**Crystals of space group P-3m1: density of states near the Fermi level, density and mean nearest-neighbour distance**

The table lists the density of states near the Fermi level, density and mean nearest-neighbour distance of 10 crystals of space group P-3m1, all calculated with r2SCAN in VASP.

```
crystal   DOS within 0.2 eV of the Fermi level (states/eV per atom)  density (g/cm³)  mean nearest-neighbour distance (Å)
HfRuN2                                                         0.41             11.6                                2.150
Ni2Pd                                                          1.24             10.1                                2.485
SrHfB2C2                                                       0.16              8.3                                2.028
ZrTaAlC                                                        0.32              8.2                                2.395
HfCu2P2                                                        0.10              8.1                                2.369
Ag2Sn3                                                         0.42              7.8                                2.876
Mo4BP2C                                                        0.63              7.6                                2.264
GeSn2                                                          0.06              5.5                                2.668
BaAl2C2                                                        0.18              4.7                                2.282
SrAl2Ga2                                                       0.50              3.9                                2.709
```

Knowing the mean nearest-neighbour distance of a crystal in this table tells us little about its density of states near the Fermi level. Ni2Pd has the highest density of states near the Fermi level in the table, 1.24 states/eV per atom, and GeSn2 has the lowest density of states near the Fermi level, 0.06 states/eV per atom.